This table holds calculated Fermi velocity, formation energy and volume per atom for 7 crystals that contain silicon. The method was LDA, run in CP2K. LDA usually places volumes a little below measurement. The densities end up a little too high.

\begin{tabular}{lrrr}
\hline
crystal & mean Fermi velocity (×10⁵ m/s) & formation energy (eV/atom) & volume per atom (Å³) \\
\hline
CoSi (NiAs type) & 5.44 & -0.40 & 11.77 \\
SiSn (CsCl type) & 14.54 & 0.52 & 20.13 \\
InSi (I-4m2) & 10.88 & 0.38 & 20.27 \\
NiSi (P6\_3/mmc) & 7.03 & 0.02 & 14.48 \\
CdSiSb2 (R3m) & 4.48 & 0.21 & 29.85 \\
LaNi2Si (R-3m) & 4.24 & -0.63 & 16.57 \\
VSiBC (R3m) & 3.30 & -0.03 & 8.94 \\
\hline
\end{tabular}

The formation energy ranges from −0.63 eV/atom for LaNi2Si to 0.52 eV/atom for SiSn. In most pairs of crystals, the one with the higher formation energy also has the higher Fermi velocity. Check CdSiSb2 and CoSi for yourself. CdSiSb2 has the higher formation energy (0.21 eV/atom, against −0.40 eV/atom for CoSi), yet its Fermi velocity (4.48 ×10⁵ m/s) is lower than that of CoSi (5.44 ×10⁵ m/s).